Defect formation energy and gap between filled and empty levels of point defects in crystals that contain oxygen

The table contains 18 point defects in crystals that contain oxygen together with their defect formation energy and gap between filled and empty levels, which were calculated with r2SCAN+D3(BJ) in VASP.

```
crystal    crystal structure                                      defect  defect formation energy (eV)  gap between filled and empty levels (eV)
SbOF                    Pnma                 O vacancy, cell of 23 atoms                          4.35                                     1.877
CdH2O2                 P-3m1           Li interstitial, cell of 31 atoms                         -0.34                                     0.000
Bi2SeO5                 Aem2           Xe interstitial, cell of 33 atoms                          3.73                                     3.071
MgSnO2                    Pm  Mg vacancy (site 1 of 3), cell of 23 atoms                          5.50                                     1.220
Al2CdSnO6              P-3m1  O vacancy (next to 1 Al), cell of 29 atoms                          2.86                                     0.749
HgO                     Pnma           Hg interstitial, cell of 33 atoms                          2.56                                     0.681
As3H5O10                 P-1   H vacancy (site 1 of 3), cell of 35 atoms                          3.21                                     1.014
MgSn3O4                 Pmm2  Sn vacancy (site 1 of 2), cell of 31 atoms                          3.02                                     0.000
SnPbO3                  Cmcm                Sn vacancy, cell of 29 atoms                          8.12                                     0.957
BiC2O3                  C2/m                 C vacancy, cell of 35 atoms                          0.63                                     2.131
ZnCdH4O4                P2/m   O vacancy (1-fold site), cell of 29 atoms                          3.52                                     3.179
Mg2H2O3                P-3m1            O interstitial, cell of 29 atoms                          1.71                                     5.066
Cu2SO4                  Fddd                 O vacancy, cell of 27 atoms                          2.87                                     1.409
AgNO2                   Imm2                Ag vacancy, cell of 31 atoms                          0.99                                     0.000
BaP2H4O4                Ccce                Ba vacancy, cell of 43 atoms                         12.10                                     0.000
HfO2               CdI2 type                 O vacancy, cell of 26 atoms                          7.41                                     1.147
LiHO                  P4/nmm                Li vacancy, cell of 47 atoms                          5.55                                     0.000
Hg2SO4                  P2/c                Hg vacancy, cell of 27 atoms                          2.39                                     2.024
```

I looked for a link between defect formation energy and gap between filled and empty levels but found none that was clear in these data. All defects were treated as neutral. Their energies referred to atoms exchanged with the pure elements.